### Ionisation energy and net spin moment per atom for films that contain oxygen

Unnamed-code calculations with HSE06 gave the ionisation energy and net spin moment per atom of the 8 films that contain oxygen tabulated below. Geometries come from a prior relaxation with r2SCAN.

```
crystal         crystal structure    film  ionisation energy (eV)  net moment per atom (μB)
VO2(100)                     Pnma   9.3 Å                     7.0                     0.333
Mg4NiO5(100)                 C2/m  17.1 Å                     4.1                     0.200
TaCrO4(110)                I4_1md   9.3 Å                     8.1                     0.500
Sr2FeO3(001)                 Immm  12.4 Å                     2.4                     0.667
Ba2FeBiO6(110)              Fm-3m   5.8 Å                     6.4                     0.300
Ba3IrO6(010)                 C2/m   6.0 Å                     4.4                     0.300
Nb2Cu3O8(010)                 P-1  14.4 Å                     2.8                     0.231
CaVO3(100)                   Pnma  10.6 Å                     4.9                     0.200
```

Knowing the ionisation energy says little here about the net spin moment per atom.